**Calculated refractive index at 589 nm, refractive index at 193 nm and extinction coefficient at 193 nm for crystals of three elements**

Each row is one of 8 crystals of three elements. The columns hold the refractive index at 589 nm, refractive index at 193 nm and extinction coefficient at 193 nm. We calculated them in VASP with r2SCAN (shifted to the B3LYP gap).

```
crystal,structure,refractive index at 589 nm,refractive index at 193 nm,extinction coefficient at 193 nm
ZnSnP2,I-42d,3.50,2.004,2.87
CuBSe2,I-42d,2.88,2.066,1.74
CuBS2,I-42d,2.69,2.742,1.93
CuInS2,P-4m2,2.65,2.544,1.52
TiSnBr6,Fm-3m,2.56,1.036,0.92
CsPbI3,Cmcm,2.21,1.105,1.08
MgSiO3,R-3,1.65,1.759,0.00
TiSnF6,Fm-3m,1.61,2.058,1.18
```

Crystals with a higher extinction coefficient at 193 nm tend to have a higher refractive index at 193 nm as well. Take ZnSnP2 and CuInS2. The extinction coefficient at 193 nm of ZnSnP2 is higher, 2.87 against 1.52. But its refractive index at 193 nm is lower, 2.004 against 2.544.